r2SCAN calculations in the unnamed plane-wave code supply the elastic constant C13 and density for the 7 crystals of three elements of this table.

| crystal | C13 (GPa) | density (g/cm³) |
|---|---|---|
| ZrGeO4 (I4_1/a) | 140 | 6.017 |
| Sr3GaN3 (P6_3/m) | 43 | 4.636 |
| TiNbSi (P3m1) | 107 | 5.386 |
| Th2GaH4 (I4/mcm) | 56 | 9.596 |
| HfTa3C4 (P4/mmm) | 140 | 14.007 |
| NaLiTe (P4/nmm) | 16 | 3.486 |
| TiCo2Si2 (I4/mmm) | 127 | 5.868 |

Crystals with a higher density tend to have a higher elastic constant C13, though not in every case. Th2GaH4 has a higher density than TiCo2Si2 (9.596 g/cm³ against 5.868 g/cm³). Its elastic constant C13, at 56 GPa, is nevertheless lower than the 127 GPa of TiCo2Si2. Of the crystals listed, HfTa3C4 has the highest density, at 14.007 g/cm³, and NaLiTe the lowest, at 3.486 g/cm³.